This table gives calculated values of the defect formation energy, maximum shift of a host atom and outward shift of the neighbours for 8 sulfur vacancies. The calculations were carried out with PET-MAD-S 1.6 in UPET.

\begin{tabular}{lrrrrr}
\hline
crystal & crystal structure & defect & defect formation energy (eV) & max. shift of a host atom (Å) & mean outward shift of neighbours (Å) \\
\hline
Cu6SeS5 & P3m1 & S vacancy (site 2 of 5), cell of 35 atoms & 1.64 & 1.772 & -0.569 \\
MgZn2S3 & I-4m2 & S vacancy (next to 4 Zn), cell of 29 atoms & 4.15 & 0.570 & -0.269 \\
ZnS & P6\_3mc & S vacancy (site 1 of 2), cell of 31 atoms & 2.07 & 0.607 & -0.249 \\
LiNbSO & Pmm2 & S vacancy, cell of 31 atoms & 1.99 & 1.451 & -0.239 \\
Al2S3 & R-3c & S vacancy, cell of 39 atoms & 4.13 & 0.682 & -0.212 \\
Zn3Cd2S5 & R3m & S vacancy (site 2 of 5), cell of 29 atoms & 3.67 & 0.735 & -0.020 \\
Nb3S4 & P6\_3/m & S vacancy (6-fold site), cell of 27 atoms & 1.35 & 0.044 & -0.013 \\
Ga2TeS2 & I4\_1md & S vacancy, cell of 39 atoms & 2.65 & 1.106 & 0.058 \\
\hline
\end{tabular}

No clear connection between the outward shift of the neighbours and the maximum shift of a host atom can be seen among these crystals. The largest maximum shift of a host atom in the table belongs to the S vacancy in Cu6SeS5 (1.772 Å), while the S vacancy in Nb3S4 has the smallest (0.044 Å). All defects considered here are neutral. Their energies are given for atoms exchanged with the pure elements.